Calculated ionisation energy, electron affinity and band gap of films with (110) faces that contain carbon

The following table holds the ionisation energy, electron affinity and band gap of 6 films with (110) faces that contain carbon. All values come from calculations with r2SCAN in the unnamed plane-wave code.

| crystal | crystal structure | film | ionisation energy (eV) | electron affinity (eV) | band gap (eV) |
|---|---|---|---|---|---|
| Si4GeC(110) | P-1 | 13.8 Å | 5.016 | 4.77 | 0.245 |
| TaC(110) | zinc blende | 6.8 Å | 4.335 | 4.05 | 0.284 |
| HC2N3(110) | Cmc2_1 | 3.9 Å | 6.636 | 3.75 | 2.889 |
| Mg2C(110) | antifluorite | 11.5 Å | 4.072 | 3.27 | 0.800 |
| ZnCN2(110) | I-42d | 9.3 Å | 6.340 | 2.74 | 3.601 |
| C(110) | diamond | 8.8 Å, H-capped | 3.126 | 0.61 | 2.513 |

The band gap is largest for ZnCN2(110), at 3.601 eV, and smallest for Si4GeC(110), at 0.245 eV. Sorting by band gap, we find that the electron affinity mostly falls as the band gap rises. A case that does not fit is the comparison of HC2N3(110) (band gap 2.889 eV, electron affinity 3.75 eV) with Mg2C(110) (band gap 0.800 eV, electron affinity 3.27 eV), where the larger band gap is accompanied by a larger electron affinity.